The substitution energy, maximum gap near the Fermi level and distance to the site's neighbours of point defects in crystals that contain nitrogen

The table below lists the substitution energy, maximum gap near the Fermi level and distance to the site's neighbours of 9 point defects in crystals that contain nitrogen, all calculated with PBEsol in VASP.

```
crystal	crystal structure	defect	substitution energy (eV)	max. gap near the Fermi level (eV)	mean distance to neighbours (Å)
Ca3SbN	Pm-3m	As-doped, cell of 35 atoms	0.122	0.4	3.3609
Hf3Ge3N8	R3	S-doped, cell of 28 atoms	0.255	1.5	2.4083
AlGa2N3	Cmc2_1	Pb-doped, cell of 24 atoms	6.327	1.4	2.2186
Ge2SiN4	Imma	Bi-doped, cell of 28 atoms	5.713	0.8	2.2075
ScAlN2	P-3m1	Ga-doped, cell of 48 atoms	2.326	0.2	2.1252
LiH2N	I-4	Zn-doped, cell of 32 atoms	2.493	2.6	2.0411
MoN2	P6_3/mmc	V-doped, cell of 24 atoms	-0.410	0.9	2.0351
Si3Ge3N8	Cc	O-doped, cell of 28 atoms	-0.159	2.1	1.8955
Si2N2O	Cmc2_1	Ga-doped, cell of 30 atoms	4.215	4.7	1.8634
```

In this table, the distance to the site's neighbours and the substitution energy show no clear relation to each other. Of all the crystals in the table, Pb-doped AlGa2N3 has the highest substitution energy at 6.327 eV, while V-doped MoN2 has the lowest substitution energy at −0.410 eV. These are neutral defects. The energies listed are for atoms exchanged with the pure elements.